Calculations with MACE-MPA-0 in MACE 0.3.16 gave the change in volume per atom and distance to the site's neighbours of 18 point defects in crystals that contain titanium. The table below shows the results.

```
crystal	crystal structure	defect	change in volume (%)	mean distance to neighbours (Å)
TiAl4Cu	P4/nmm	Ta-doped, cell of 24 atoms	-0.686	2.78
TiCo2Sn	Heusler	25% Ni	0.944	2.63
Li2TiWO6	R3	V-doped, cell of 40 atoms	-0.981	1.94
TiSi	Pnma	12.5% Ta	0.577	2.64
Ti3Sb	Pm-3n	Pb-doped, cell of 32 atoms	0.766	2.94
Ti3Nb3Al2C4	P3m1	11.1% Sc	1.004	2.22
HfTiGe2O8	I-4m2	Sb-doped, cell of 24 atoms	6.815	2.05
TiTaSi2	Immm	Al-doped, +1% biaxial strain in the (010) plane, cell of 32 atoms	-0.061	2.78
Ti2CN	R-3m	P-doped, cell of 28 atoms	3.083	2.32
TiMo3N4	P-3m1	25% B, +2% biaxial strain in the (0001) plane	2.324	2.23
HfTi3O8	Cmmm	12.5% N	3.026	2.00
Ti3Sn3N8	P-6	4.17% C	0.699	1.92
Ti2AlN	P6_3/mmc	In-doped, cell of 32 atoms	1.194	2.94
Ti2InN3	P-3m1	C-doped, cell of 24 atoms	0.426	2.22
TiSi2	Fddd	8.33% V	-0.869	2.63
TiAlRu2	P4/mmm	12.5% Ag	1.868	2.73
Ti	hcp	As-doped, cell of 36 atoms	-0.842	2.87
Hf3TiO8	I-42m	La-doped, cell of 24 atoms	8.147	2.46
```

Averaged over the 4 crystals that contain oxygen, the distance to the site's neighbours is 2.11 Å. Averaged over the others, it is 2.56 Å. In this table, the change in volume per atom and the distance to the site's neighbours show no clear relation.